## Crystals that contain iron and their maximum atomic spin moment and band gap on the k-point mesh

We calculate the maximum atomic spin moment and band gap on the k-point mesh of 9 crystals that contain iron with r2SCAN in VASP 6.6.1, and the following table reports the results. The crystal structures used here come from an earlier relaxation with PBE+U. Zero stands for any gap under 0.1 eV.

| crystal | max. spin moment of an atom (μB) | gap on the k-point mesh (eV) |
|---|---|---|
| Cs2Rb4Fe2O5 (C2/m) | 3.47 | 1.7 |
| Na2FeSe2O8 (C2/c) | 3.68 | 0.6 |
| Cs2ZrFe3F12 (C2/m) | 3.70 | 0.0 |
| MnFeNiO4 (Imma) | 3.91 | 0.0 |
| Li2V3FeO10 (Pm) | 3.92 | 0.4 |
| FeRh3O6 (Cmmm) | 3.93 | 0.0 |
| Li5Fe5Ni2O12 (C2) | 4.08 | 1.1 |
| K2Nb5FeO15 (Cmmm) | 4.11 | 1.4 |
| NaFeCoF6 (P4_2nm) | 4.27 | 0.8 |

In this table the band gap on the k-point mesh and the maximum atomic spin moment show no clear relation. NaFeCoF6 shows the largest maximum atomic spin moment in the table (4.27 μB), while Cs2Rb4Fe2O5 shows the smallest (3.47 μB).

Such calculations do not establish that all of these crystals can be made, and some of them have so far appeared only on paper.